Point defects in crystals that contain calcium: maximum atomic spin moment and gap between filled and empty levels

This table holds calculated maximum atomic spin moment and gap between filled and empty levels for 9 point defects in crystals that contain calcium. The method was r2SCAN, run in VASP 6.6.1. The geometries come from an earlier relaxation with PBEsol.

| crystal | crystal structure | defect | max. spin moment of an atom (μB) | gap between filled and empty levels (eV) |
|---|---|---|---|---|
| SrCaF4 | R-3m | In-doped, −1.5% biaxial strain in the (0001) plane, cell of 24 atoms | 0.52 | 0.49 |
| CaTi4P6O24 | R-3 | Ti vacancy (site 1 of 2), cell of 34 atoms | 0.56 | 0.00 |
| Ca2IN | R-3m | Ca vacancy, cell of 27 atoms | 0.42 | 0.40 |
| CaH2CClO3 | C2/m | Cl vacancy, cell of 31 atoms | 0.12 | 0.03 |
| Ba2CaWO6 | I4/m | K-doped, cell of 30 atoms | 0.09 | 0.00 |
| Na3CaLuSe4 | P-43m | Na-on-Lu antisite, cell of 36 atoms | 0.20 | 0.00 |
| Ca2GeO4 | P2_1/c | Cl-doped, cell of 28 atoms | 0.29 | 0.99 |
| CaV2O6 | C2/m | Ti-doped, cell of 27 atoms | 0.47 | 0.58 |
| CaS | rock salt | 12.5% P | 0.32 | 0.00 |

These crystals show no clear relation between maximum atomic spin moment and gap between filled and empty levels.